The table below lists the maximum zone-centre phonon frequency without LO shift, band gap, formation energy and effective hole mass of 12 crystals that contain germanium, all calculated with PBEsol in VASP.

| crystal | structure | max. phonon at Γ, no LO shift (cm⁻¹) | band gap (eV) | formation energy (eV/atom) | hole mass (mₑ) |
|---|---|---|---|---|---|
| Mg4GeSnO8 | P2/m | 694 | 3.09 | -2.3662 | 1.704 |
| Mg2SiGeN4 | P2_1 | 898 | 3.42 | -1.0166 | 1.592 |
| Si3GeO8 | Immm | 904 | 3.80 | -2.5460 | 1.239 |
| Ag2GeO2 | C2/c | 553 | 1.15 | -0.5883 | 0.806 |
| HfSiGe4N8 | R3m | 951 | 1.89 | -0.4886 | 0.781 |
| Ti2Pt2SiGe | R3m | 326 | 0.89 | -0.9434 | 0.703 |
| GeTeO4 | Cmmm | 684 | 0.44 | -1.2355 | 0.552 |
| ZnGeN2 | I-42d | 743 | 1.60 | -0.3363 | 0.405 |
| ScAuGe | half-Heusler | 230 | 0.30 | -0.7495 | 0.240 |
| Si9Ge | I-4 | 502 | 0.45 | 0.0024 | 0.208 |
| AlGeP | P3m1 | 432 | 0.62 | -0.3258 | 0.160 |
| MgGe2SeS2 | I4/mmm | 227 | 0.40 | -0.6048 | 0.086 |

The effective hole mass and the band gap go roughly together in this table, in that a larger effective hole mass usually comes with a larger band gap. Comparing Mg4GeSnO8 and Si3GeO8 shows an exception. The effective hole mass is larger for Mg4GeSnO8 (1.704 mₑ) than for Si3GeO8 (1.239 mₑ). The band gap, however, is smaller for Mg4GeSnO8 (3.09 eV) than for Si3GeO8 (3.80 eV). Taking only the 3 crystals that contain magnesium, the mean effective hole mass is 1.127 mₑ. For the others it is 0.566 mₑ.